**Mean nearest-neighbour distance and density across crystals of three elements**

Values for mean nearest-neighbour distance and density of 17 crystals of three elements come from PBE calculations run in Quantum ESPRESSO 7.5. Only the mean atomic mass is not a calculated value. It follows from the formula.

```
crystal,structure,mean nearest-neighbour distance (Å),mean atomic mass (u),density (g/cm³)
LaNO4,I4_1/amd,1.57,36.15,4.73
B3P2N,P3m1,1.78,18.06,3.04
RbBrO3,R3m,1.97,42.67,3.54
YAlN2,P3m1,1.99,35.98,4.13
KNbF6,P4_2/mcm,2.01,30.75,2.84
KScF4,I-4m2,2.07,26.67,2.52
LuScO3,C2/m,2.13,53.58,7.26
PdPtS2,Pmmm,2.34,91.41,7.91
Si6GeSn,P3m1,2.41,44.98,3.32
Ga5As4P,I-4,2.44,67.93,4.88
VCoSn,half-Heusler,2.51,76.19,7.76
TaTeS,F-43m,2.60,113.54,7.53
TaWSi4,C2/m,2.65,79.52,9.31
CsLiF2,P4/mmm,2.77,44.46,3.35
MnCdTe2,P-3m1,2.96,105.64,6.53
LiMg2Tl,Heusler,3.03,64.98,5.02
K2Ba3Sr3,R3m,4.30,94.13,2.50
```

The largest mean nearest-neighbour distance belongs to K2Ba3Sr3 (4.30 Å) and the smallest to LaNO4 (1.57 Å). The mean nearest-neighbour distance and the mean atomic mass tend to move together: larger mean nearest-neighbour distance, higher mean atomic mass. Compare CsLiF2 and PdPtS2: the mean nearest-neighbour distance of CsLiF2 is larger (2.77 Å against 2.34 Å), while its mean atomic mass is lower (44.46 u against 91.41 u).